For 8 crystals that contain caesium I ran PBE calculations in GPAW. The table shows the resulting band gap, volume per atom and effective electron mass. The mean atomic mass in the table is taken from the formula and is not a calculation result.

```
crystal,band gap (eV),volume per atom (Å³),mean atomic mass (u),electron mass (mₑ)
CsAlH4 (I-4m2),4.5,20.5,27,0.48
Cs2ZrZn3F12 (R-3m),3.8,17.8,43,0.54
Cs2CdFeGe6N6 (Fm-3m),1.4,31.0,60,0.60
Cs3RbGa4S8 (C2),3.0,32.5,64,0.33
CsRbSnBr2Cl4 (I-4m2),2.0,34.6,71,0.54
Cs2Zn2Br3Cl3 (P-6m2),3.5,31.9,74,0.37
Cs2Se3 (Cmc2_1),0.8,40.4,101,0.55
Cs3SbAsI9 (P3m1),1.6,47.5,124,0.31
```

Cs3SbAsI9 has the largest volume per atom in the table at 47.5 Å³, and Cs2ZrZn3F12 has the smallest volume per atom at 17.8 Å³. In general, the volume per atom and the mean atomic mass go up together here. Where the volume per atom is larger, the mean atomic mass tends to be higher too. One case that doesn't fit is CsAlH4 compared with Cs2ZrZn3F12. The volume per atom of CsAlH4 is 20.5 Å³ and that of Cs2ZrZn3F12 is 17.8 Å³, but the mean atomic mass of CsAlH4 (27 u) is lower than the 43 u of Cs2ZrZn3F12. PBE usually gives volumes slightly larger than measured, so the densities come out slightly too low. Whether all of these crystals can be made is not something these calculations show. Some of them exist only on paper.